The data set covers 15 point defects in crystals that contain gold. For each of them it gives the substitution energy, change in volume per atom and density of states near the Fermi level, calculated with r2SCAN using the unnamed code.

```
crystal    crystal structure                                                               defect  substitution energy (eV)  change in volume (%)  DOS within 0.4 eV of the Fermi level (states/eV per atom)
Ag6Au7                  R-3m                                           Cd-doped, cell of 52 atoms                    -0.337                   0.3                                                      0.249
YAuGe                 P6_3mc                                           Zr-doped, cell of 24 atoms                     1.560                  -1.5                                                      0.263
AgAu7                  Fm-3m                                           Cu-doped, cell of 32 atoms                     0.089                  -0.9                                                      0.267
ZnGaAu                 P-62m                                           Cu-doped, cell of 27 atoms                     0.220                  -2.1                                                      0.268
Cu5Au2Pd              P4/mmm                                           Mg-doped, cell of 32 atoms                    -0.559                  -0.2                                                      0.272
K2AuBr4               P4/mmm                                           Rb-doped, cell of 28 atoms                    -0.049                   1.3                                                      0.314
Au                       fcc                                           Sc-doped, cell of 27 atoms                    -2.360                   0.5                                                      0.327
AuSn               NiAs type                                           Be-doped, cell of 32 atoms                     0.933                  -1.1                                                      0.330
RbIn2Au4              I4/mcm                                           Sr-doped, cell of 28 atoms                    -1.193                  -1.0                                                      0.331
LuInAu2              Heusler                                           Ag-doped, cell of 32 atoms                     0.635                   0.1                                                      0.338
In3Au4Sn3               P3m1                                           Ag-doped, cell of 30 atoms                     0.640                   0.1                                                      0.349
ThAl2Au2              P4/nmm                                           Ag-doped, cell of 30 atoms                     1.331                   0.2                                                      0.377
In2AuSn2                C222                                           Li-doped, cell of 30 atoms                     0.343                   0.0                                                      0.387
AuSb2                   Pa-3                                           Pt-doped, cell of 24 atoms                    -1.261                  -1.3                                                      0.395
LaAu                    Cmcm  Cu-doped, −0.5% biaxial strain in the (001) plane, cell of 24 atoms                     1.542                  -0.5                                                      0.742
```

Sorting the entries by change in volume per atom does not put them in any recognisable order of substitution energy. The highest substitution energy in the table belongs to Zr-doped YAuGe, at 1.560 eV, and the lowest to Sc-doped Au, at -2.360 eV.